### Values of mean nearest-neighbour distance and density of states near the Fermi level in films with (111) faces that contain platinum

For 6 films with (111) faces that contain platinum, the mean nearest-neighbour distance and density of states near the Fermi level were calculated with PBE in Quantum ESPRESSO and are given below.

| crystal | crystal structure | film | mean nearest-neighbour distance (Å) | DOS within 0.2 eV of the Fermi level (states/eV per atom) |
|---|---|---|---|---|
| Cu3Pt(111) | Cu3Au type | 8.6 Å | 2.6026 | 0.377 |
| NiPt3(111) | Cu3Au type | 4.5 Å | 2.6637 | 1.850 |
| PtRh(111) | – | 9 Å, Pt at the surface | 2.6744 | 1.622 |
| In2Pt(111) | antifluorite | 3.7 Å | 2.7647 | 0.695 |
| PdPt3(111) | Cu3Au type | 9.1 Å | 2.7797 | 2.009 |
| Pt(111) | fcc | 11.5 Å | 2.7941 | 2.080 |

Pt(111) has the highest density of states near the Fermi level in the table (2.080 states/eV per atom), and Cu3Pt(111) has the lowest density of states near the Fermi level (0.377 states/eV per atom). Across the table, mean nearest-neighbour distance and density of states near the Fermi level largely rise together. In2Pt(111) and NiPt3(111) do not follow this: In2Pt(111) has the larger mean nearest-neighbour distance (2.7647 Å against 2.6637 Å), but its density of states near the Fermi level is lower (0.695 states/eV per atom against 1.850 states/eV per atom).